We ran PBEsol calculations in Quantum ESPRESSO for 14 films that contain oxygen. The table gives the resulting minimum direct gap, electron affinity and mean nearest-neighbour distance for each of them.

| crystal | crystal structure | film | minimum direct gap (eV) | electron affinity (eV) | mean nearest-neighbour distance (Å) |
|---|---|---|---|---|---|
| MgSiO3(100) | – | 12 Å, O at the surface | 4.7 | 3.19 | 1.7098 |
| Sc2O3(100) | C2/m | 11.3 Å | 3.7 | 2.81 | 2.0362 |
| MgO(001) | rock salt | 12.6 Å | 3.7 | 1.58 | 2.1017 |
| Sc2SnO5(001) | – | 10 Å, O at the surface | 3.6 | 2.07 | 1.9879 |
| YTaO4(010) | P2_1/c | 7.4 Å | 3.5 | 3.93 | 1.9636 |
| Mg5ZnO6(100) | C2/m | 12.7 Å | 3.4 | 1.88 | 2.1005 |
| Si5S2O8(001) | – | 9 Å, S at the surface | 2.9 | 4.18 | 1.6622 |
| MgZnO2(001) | – | 11 Å, Zn at the surface | 2.8 | 3.12 | 2.1048 |
| SrAs2O6(11-20) | P-31m | 7.4 Å | 2.5 | 4.65 | 1.8674 |
| TiO2(110) | rutile | 6.5 Å | 2.4 | 5.15 | 1.8463 |
| TaRhO4(110) | I4_1md | 4.7 Å | 1.0 | 6.25 | 1.9120 |
| In2O3(100) | Pbcn | 15.9 Å | 1.0 | 4.92 | 2.1133 |
| Sc2SnS2O3(001) | – | 10 Å, S at the surface | 0.8 | 5.69 | 2.1462 |
| PbO2(100) | Pbcn | 7.6 Å | 0.6 | 7.28 | 2.1107 |

The minimum direct gap and the electron affinity pull in opposite directions. A larger minimum direct gap usually means a smaller electron affinity. An exception to this trend shows up with MgSiO3(100) and Mg5ZnO6(100). Although MgSiO3(100) has the larger minimum direct gap of the two (4.7 eV against 3.4 eV), its electron affinity is larger, at 3.19 eV against 1.88 eV. Averaged over the 4 crystals that contain magnesium, the minimum direct gap is 3.6 eV. For the others it is 2.2 eV.